**Minimum direct gap and electron affinity of films that contain gallium**

GPAW 26.7.0 calculations with LDA gave the minimum direct gap and electron affinity of the 17 films that contain gallium tabulated below. Structures had been relaxed with PBEsol before these calculations.

```
crystal           crystal structure                     film  minimum direct gap (eV)  electron affinity (eV)
Ga3AsP2(010)                     Cm                    5.8 Å                    0.564                    5.20
Ga2AsN(11-20)                  P3m1                    7.1 Å                    0.625                    4.51
Ga2HgSe2(010)                  C2/m                    7.5 Å                    0.748                    4.11
Al2GaP2N(100)                  Imm2                    9.0 Å                    0.792                    4.60
GaAlSb2(11-20)                  R3m                    8.7 Å                    1.038                    4.10
AlGaInAs3(11-20)               P3m1                    8.2 Å                    1.204                    4.26
Ga4InAs2P3(010)                  Cm                    7.9 Å                    1.276                    4.30
GaInP2(11-20)                  P3m1                    6.0 Å                    1.298                    4.73
CaLiGaAs2(11-20)               P3m1                    4.2 Å                    1.308                    3.22
GaAgSe2(110)                  I-42d                    8.4 Å                    1.347                    4.54
AlGaSbP(11-20)                 P3m1                    4.1 Å                    1.640                    4.12
GaN(110)                zinc blende                    6.4 Å                    1.841                    4.47
Al2GaAs3(11-20)                P3m1                    4.0 Å                    1.931                    3.79
Ga3InO6(100)                      –  12 Å, In at the surface                    2.099                    4.98
Ga2O3(100)                        –  12 Å, Ga at the surface                    2.183                    5.21
AlGa3O6(100)                      –  12 Å, Al at the surface                    2.552                    4.54
GaHO2(010)                     Pnma                    6.0 Å                    2.888                    4.84
```

Of these crystals, GaHO2(010) has the largest minimum direct gap, at 2.888 eV, and Ga3AsP2(010) the smallest minimum direct gap, at 0.564 eV. No clear link between minimum direct gap and electron affinity appears here. For GaInP2(11-20) the minimum direct gap is 1.298 eV and the electron affinity is 4.73 eV. For CaLiGaAs2(11-20) they are 1.308 eV and 3.22 eV, so only the electron affinity differs clearly. Averaged over the 4 crystals that contain oxygen, the minimum direct gap is 2.430 eV. Over the others it is 1.201 eV.